The formation energy and Fermi velocity given here for 11 crystals of space group R-3m were obtained by calculation, with PBEsol as the method and SIESTA 5.4.2 as the code. The mean atomic mass is taken from the chemical formula and does not depend on the calculations.

```
crystal  mean atomic mass (u)  formation energy (eV/atom)  mean Fermi velocity (×10⁵ m/s)
ZrHfN2                   74.4                       −2.20                             8.8
Ti2CO                    30.9                       −1.96                             5.0
Hf2CN                    95.7                       −1.67                             9.2
NaFeO2                   27.7                       −1.51                             1.1
TiVC2                    30.7                       −0.78                             4.2
Ni2PF                    41.8                       −0.73                             2.4
Co2PF                    42.0                       −0.64                             2.7
Hg2TeSe                 151.9                       −0.19                             6.1
Ag3Au                   130.1                       −0.02                            13.7
In2SbP                   95.6                       −0.02                             8.1
TiTa                    114.4                        0.16                             4.4
```

Of the crystals in the table, Ag3Au has the highest Fermi velocity, at 13.7 ×10⁵ m/s, and NaFeO2 the lowest Fermi velocity, at 1.1 ×10⁵ m/s. For most pairs of crystals in the table, the one whose mean atomic mass is higher also has the higher Fermi velocity. The tendency does not hold for Hg2TeSe and Hf2CN. Here the crystal with the higher mean atomic mass is Hg2TeSe (151.9 u against 95.7 u), but the Fermi velocity of Hg2TeSe (6.1 ×10⁵ m/s) is lower than that of Hf2CN (9.2 ×10⁵ m/s).